Table of band gaps for crystals that contain germanium

The table lists the band gaps of 11 crystals that contain germanium, calculated with HSE06 in the unnamed code. The structures used here are those relaxed with LDA. The mean atomic mass is not a calculated result. It follows from the formula.

```
crystal            band gap (eV)  mean atomic mass (u)
SiGeO4 (P-6m2)             6.329                  27.5
MgGeO3 (R-3)               6.195                  29.0
ZrSiGe2O8 (C2/m)           4.373                  32.7
YNbSiGeO8 (I-4m2)          4.636                  34.2
Si3Ge (P2/m)               1.024                  39.2
Si7Ge8Sn (F-43m)           0.962                  56.0
GeSnSeS3 (C2/m)            0.811                  61.1
Si2Ge3Sn (P3m1)            0.508                  65.5
ZrSiGe2Se8 (C2/m)          0.000                  74.7
RuGe (CsCl type)           0.000                  86.8
ZrSiGe2Te8 (C2/m)          0.000                 107.1
```

Of the crystals in the table, 4 contain oxygen. Their mean band gap is 5.383 eV, against 0.472 eV for the remaining ones. In most cases, a crystal whose mean atomic mass is higher has a smaller band gap. An exception: YNbSiGeO8, with a higher mean atomic mass than ZrSiGe2O8 (34.2 u against 32.7 u), has a band gap of 4.636 eV, which is larger than the 4.373 eV of ZrSiGe2O8. The calculations leave open whether each of these crystals can be made. Some have so far only been described on paper.